Let's look at 7 crystals of two elements. We use UPET with PET-MAD-S 1.6 to calculate their elastic constant C11 and volume per atom, and the table sums them up.

\begin{tabular}{lrr}
\hline
crystal & C11 (GPa) & volume per atom (Å³) \\
\hline
CaCd (CsCl type) & 49.03 & 27.680 \\
LiGa2 (fluorite) & 49.56 & 16.873 \\
NbMo3 (P4/mmm) & 259.70 & 16.217 \\
ScCu2 (I4/mmm) & 119.14 & 14.919 \\
Si3C (P3m1) & 175.04 & 14.544 \\
Cu3Ge (Cu3Au type) & 155.47 & 12.390 \\
NbN (NiAs type) & 480.41 & 10.717 \\
\hline
\end{tabular}

NbN has the highest elastic constant C11 in the table, 480.41 GPa, and CaCd has the lowest, 49.03 GPa. Elastic constant C11 and volume per atom tend to pull in opposite directions here: a higher elastic constant C11 usually comes with a smaller volume per atom. Take NbMo3 and Cu3Ge. The elastic constant C11 of NbMo3 is higher, 259.70 GPa against 155.47 GPa, but its volume per atom, 16.217 Å³, is larger than that of Cu3Ge, 12.390 Å³. For CaCd we find an elastic constant C11 of 49.03 GPa and a volume per atom of 27.680 Å³. For LiGa2 the elastic constant C11 is about the same, 49.56 GPa, but the volume per atom is clearly different, 16.873 Å³.